Each row of the table is one of 6 crystals of space group Pbcn, and the columns give its lattice parameter c and volume per atom. The numbers were calculated in SIESTA with WC.

| crystal | c (Å) | volume per atom (Å³) |
|---|---|---|
| Ta2C | 5.372 | 13.642 |
| W2C | 5.209 | 12.433 |
| Mo2C | 5.200 | 12.328 |
| MgH2 | 4.911 | 9.898 |
| GeO2 | 4.835 | 9.470 |
| TaAlO4 | 4.771 | 10.043 |

Across the table, a larger volume per atom tends to go with a larger lattice parameter c. TaAlO4 and MgH2 go against this tendency. TaAlO4 has the larger volume per atom of the two (10.043 Å³ against 9.898 Å³), yet its lattice parameter c (4.771 Å) is smaller than that of MgH2 (4.911 Å). Ta2C has the largest volume per atom in the table, at 13.642 Å³. The smallest volume per atom belongs to GeO2, at 9.470 Å³.